This table holds calculated values, not measured ones: the band gaps of 16 crystals of space group P-3m1, obtained with DD-RSH-CAM in VASP. The crystal structures used here had already been relaxed with r2SCAN. The column for mean atomic mass needs no calculation. It follows from the formula of each crystal.

| crystal | band gap (eV) | mean atomic mass (u) |
|---|---|---|
| SrCa2Te3 | 2.710 | 91.8 |
| Sr2CaSe3 | 3.538 | 75.4 |
| SrCa2Se3 | 3.510 | 67.4 |
| La2O3 | 6.482 | 65.2 |
| BaHfSb2O8 | 6.054 | 57.3 |
| Sr2CaS3 | 4.043 | 51.9 |
| BaMg2P2 | 1.852 | 49.6 |
| BaHfAs2O8 | 7.881 | 49.5 |
| SrCa2P2 | 2.570 | 45.9 |
| SrCa2S3 | 4.018 | 44.0 |
| BaHfP2O8 | 8.500 | 42.1 |
| Ca2CdO3 | 5.205 | 40.1 |
| SrCa2N2 | 2.801 | 39.2 |
| Ca2ZnO3 | 6.168 | 32.3 |
| Li2SnN2 | 3.443 | 32.1 |
| Li2TiN2 | 2.119 | 18.0 |

The largest band gap in the table belongs to BaHfP2O8, at 8.500 eV, and the smallest to BaMg2P2, at 1.852 eV. In this table I see no clear relation between the band gap and the mean atomic mass. The 3 crystals that contain hafnium have a mean band gap of 7.478 eV, the others one of 3.728 eV. I find almost the same band gap for SrCa2Se3 and Li2SnN2, 3.510 eV against 3.443 eV, while the mean atomic mass differs clearly: 67.4 u against 32.1 u. The series SrCa2S3 4.018 eV, SrCa2Se3 3.510 eV, SrCa2Te3 2.710 eV differs in a single element, taken from successive rows of one group, and the band gap shrinks from each member to the next.